# Computed formation energies for a set of crystals of space group Cmcm

The table lists the formation energies of 16 crystals of space group Cmcm, calculated with LDA in SIESTA 5.4.2. The formula alone determines the mean atomic mass given in the table.

| crystal | formation energy (eV/atom) | mean atomic mass (u) |
|---|---|---|
| WSiGe | -0.1819 | 95 |
| Sc2AlN3 | -2.2261 | 26 |
| Ni2Pt | -0.0571 | 104 |
| CaSO4 | -2.5366 | 23 |
| ZrSn2 | -0.4920 | 110 |
| CaPtO3 | -2.0873 | 57 |
| Zr2HfAlN | -1.2459 | 80 |
| Ge2Te | 0.0318 | 91 |
| WSiSn | 0.1750 | 110 |
| MgGeO3 | -2.4782 | 29 |
| CuO2 | -0.3606 | 32 |
| TaWSi | 0.0286 | 131 |
| WO3 | -2.5328 | 58 |
| MnSnH3 | 0.0097 | 35 |
| TiWSi | -0.1742 | 87 |
| Al2SnO5 | -2.7713 | 32 |

The highest formation energy in the table belongs to WSiSn (0.1750 eV/atom), the lowest to Al2SnO5 (-2.7713 eV/atom). As a rule, a higher formation energy goes with a higher mean atomic mass, though not in every case. MnSnH3 goes against this: its formation energy is higher than that of ZrSn2 (0.0097 eV/atom against -0.4920 eV/atom), yet its mean atomic mass is lower (35 u against 110 u). Mean formation energy: -2.1278 eV/atom for the 6 crystals that contain oxygen, -0.4132 eV/atom for the rest.